Each row of the table is one of 8 crystals of four elements. The columns hold mean nearest-neighbour distance, Poisson's ratio, density and bulk modulus, and these were computed in the chgnet package with CHGNet 0.3.0+D3(BJ).

```
crystal     structure  mean nearest-neighbour distance (Å)  Poisson's ratio  density (g/cm³)  bulk modulus (GPa)
MgZnSeS          P3m1                                 2.38           0.4142             3.69                  56
ZnCdSeS          P3m1                                 2.41           0.3907             5.02                  60
Li2TaSbO6          R3                                 1.98           0.3896             6.16                  67
ZrHfMo2O8        P2/m                                 2.17           0.3471             7.61                 239
Sc3In3WO12         R3                                 2.03           0.3436             6.22                 146
CsKMnF4          I4mm                                 2.33           0.3342             3.90                  37
LiV4BiO12         P-1                                 1.80           0.3175             4.76                  65
ZrHfW2O10          P1                                 1.90           0.2719             7.51                  93
```

Compare the columns for mean nearest-neighbour distance and Poisson's ratio. Where the mean nearest-neighbour distance is larger, the Poisson's ratio is mostly higher too. CsKMnF4 and Li2TaSbO6 go against this tendency. CsKMnF4 has the larger mean nearest-neighbour distance of the two (2.33 Å and 1.98 Å), but its Poisson's ratio of 0.3342 is lower than that of Li2TaSbO6, which is 0.3896. The 5 crystals that contain oxygen have a mean Poisson's ratio of 0.3339. For the rest, the mean is 0.3797. MgZnSeS has the highest Poisson's ratio in the table, 0.4142. At the other end, ZrHfW2O10 has the lowest Poisson's ratio, 0.2719.